Calculations with r2SCAN in the unnamed code provided the density of states near the Fermi level and maximum shift of a host atom of the 8 point defects in crystals that contain germanium listed here.

| crystal | crystal structure | defect | DOS within 0.4 eV of the Fermi level (states/eV per atom) | max. shift of a host atom (Å) |
|---|---|---|---|---|
| Si9GeSn4 | R3m | Sn vacancy (site 2 of 4), cell of 41 atoms | 0.16 | 0.561 |
| SiGe2Pb | Pmn2_1 | Pb-on-Si antisite, cell of 32 atoms | 0.09 | 0.258 |
| Co2Ni2Si7Ge | Fmm2 | Si vacancy (site 3 of 5), cell of 23 atoms | 0.28 | 0.085 |
| RhGe | Pnma | Ge-on-Rh antisite, cell of 32 atoms | 0.31 | 0.306 |
| Ti2SiGe | P2/m | Ge-on-Ti antisite, +1.5% biaxial strain in the (001) plane, cell of 24 atoms | 0.54 | 0.351 |
| Ge3Sn | P3m1 | Sn vacancy, cell of 35 atoms | 0.19 | 0.553 |
| Si3GeSn2C4 | P3m1 | C vacancy (next to 3 Si and 1 Sn), cell of 39 atoms | 0.12 | 0.417 |
| Ge2Sn | P3m1 | Sn vacancy (site 2 of 2), cell of 23 atoms | 0.22 | 2.447 |

No clear link between the density of states near the Fermi level and the maximum shift of a host atom is apparent in these data.